Calculations with BLYP, performed in Quantum ESPRESSO, provide the minimum direct gaps of the 10 crystals that contain aluminium tabulated below. Prior to these calculations, the structures had been relaxed with r2SCAN. Unlike the other columns, the mean atomic mass is derived from the formula alone and not from the calculations.

```
crystal,structure,mean atomic mass (u),minimum direct gap (eV)
AlGaIn4N6,P3m1,53.34,0.3
ScAlN2,R3m,24.99,3.2
AlGa2N3,P3m1,34.74,2.5
AlInP2,R3m,50.94,1.5
AlIn2As2P,Imm2,72.91,0.5
AlGa2P3,P3m1,43.23,1.9
AlGa2As3,P3m1,65.20,0.7
GaAlN2,P3m1,31.18,3.0
InAlSb2,R3m,96.33,0.2
InAlN2,P3m1,42.45,0.7
```

The largest minimum direct gap in the table belongs to ScAlN2 (3.2 eV), whereas the smallest minimum direct gap is found for InAlSb2 (0.2 eV). In general, the minimum direct gap is smaller where the mean atomic mass is higher. The trend does not hold for all pairs. The mean atomic mass of AlInP2 is higher than that of InAlN2 (50.94 u against 42.45 u), but its minimum direct gap is larger (1.5 eV against 0.7 eV).